# Computed product of resistivity and mean free path, volume per atom and density of states near the Fermi level in crystals that contain germanium

Below are 8 crystals that contain germanium. Their product of resistivity and mean free path, volume per atom and density of states near the Fermi level come from PBEsol calculations run in the unnamed code. Unlike the other columns, the mean atomic mass comes from the formula, not from the calculations.

| crystal | structure | resistivity × mean free path (×10⁻¹⁶ Ω m²) | volume per atom (Å³) | DOS within 0.2 eV of the Fermi level (states/eV per atom) | mean atomic mass (u) |
|---|---|---|---|---|---|
| ZrWGe2 | P-6m2 | 10.323 | 18.131 | 0.873 | 105.08 |
| SrGe2 | P6/mmm | 15.078 | 24.892 | 0.427 | 77.63 |
| SrNi2Ge2 | I4/mmm | 10.082 | 17.297 | 0.638 | 70.05 |
| NbGe3 | I4/mmm | 7.290 | 16.788 | 0.754 | 77.70 |
| SrRhGe3 | I4mm | 18.307 | 19.729 | 0.349 | 81.68 |
| TiTaSi3Ge | C2 | 20.512 | 14.434 | 0.258 | 64.28 |
| NiIrGe | P4/nmm | 10.670 | 13.030 | 0.904 | 107.85 |
| SrGeSn | P-6m2 | 16.777 | 28.522 | 0.436 | 92.99 |

Crystals with a larger product of resistivity and mean free path mostly have a lower density of states near the Fermi level, though not in every case. One case against the tendency: NiIrGe has a product of resistivity and mean free path of 10.670 ×10⁻¹⁶ Ω m² and SrNi2Ge2 one of 10.082 ×10⁻¹⁶ Ω m², but the density of states near the Fermi level of NiIrGe (0.904 states/eV per atom) is higher than that of SrNi2Ge2 (0.638 states/eV per atom).